The values in this table come from PBEsol+D3(BJ) calculations in SIESTA and cover the ionisation energy, minimum direct gap and electron affinity of 14 films with (11-20) faces. The crystal structures come from a prior relaxation with PBE.

```
crystal	crystal structure	film	ionisation energy (eV)	minimum direct gap (eV)	electron affinity (eV)
LiAlO2(11-20)	R-3m	5.7 Å	6.062	3.5	2.53
MgZn3Se2S2(11-20)	P3m1	4.0 Å	6.285	3.2	3.06
Mg2SeS(11-20)	R3m	4.1 Å	6.077	3.0	3.10
ZnS(11-20)	R3m	9.6 Å	6.032	2.7	3.32
Zn3Se2S(11-20)	P3m1	8.0 Å	5.977	2.2	3.74
CdHgTeSe(11-20)	P3m1	4.5 Å	5.521	2.1	3.43
GaInP2(11-20)	R3m	4.1 Å	5.438	2.1	3.52
MgZn3O4(11-20)	P3m1	4.9 Å	5.759	2.0	3.75
AlInAs2(11-20)	R3m	8.4 Å	5.123	1.3	3.87
ZnSiN2(11-20)	R3m	9.3 Å	5.433	1.2	4.24
Al3Ga2Sb4As(11-20)	R3m	8.7 Å	4.727	1.2	3.94
In5As2P3(11-20)	R3m	8.6 Å	5.033	1.1	3.89
GaInAsP(11-20)	R3m	10.4 Å	5.002	1.1	4.01
AlInHgO4(11-20)	R3m	6.7 Å	5.984	1.0	4.94
```

The electron affinity ranges from 2.53 eV for LiAlO2(11-20) to 4.94 eV for AlInHgO4(11-20). Crystals with a larger minimum direct gap mostly have a smaller electron affinity.

ZnSiN2(11-20) departs from this tendency: its minimum direct gap is larger than that of In5As2P3(11-20) (1.2 eV against 1.1 eV), yet its electron affinity is larger (4.24 eV against 3.89 eV). Among the 5 crystals that contain indium, the mean electron affinity is 4.05 eV, against 3.46 eV for all other entries.